**Results for crystals of space group I-4: effective hole mass, band gap, volume per atom and effective electron mass**

Calculations with r2SCAN in VASP 6.6.1 have given us the effective hole mass, band gap, volume per atom and effective electron mass of 9 crystals of space group I-4, which are set out in the table below.

```
crystal,hole mass (mₑ),band gap (eV),volume per atom (Å³),electron mass (mₑ)
ZnBeSn2As4,0.127,0.788,23.748,0.06
Cd4HgTe5,0.161,0.802,35.316,0.07
GaIn4P5,0.182,1.239,24.514,0.09
Si9Pb,0.209,0.664,21.582,0.26
AlTlCdTe4,0.248,0.711,34.838,0.37
Ga2HgSe4,0.295,1.381,26.164,0.14
BPSe4,0.434,1.502,23.160,1.09
MgCuAgSiS4,0.737,1.939,19.988,0.26
WMoPb2O8,1.388,3.160,15.034,1.32
```

The effective electron mass ranges from 0.06 mₑ for ZnBeSn2As4 up to 1.32 mₑ for WMoPb2O8. On the whole, crystals with a larger effective hole mass also tend to have a larger effective electron mass, although the trend is not without exceptions. The comparison between Ga2HgSe4 and Si9Pb runs the other way. Although the effective hole mass of Ga2HgSe4 is larger, at 0.295 mₑ against 0.209 mₑ, its effective electron mass is smaller, at 0.14 mₑ against 0.26 mₑ.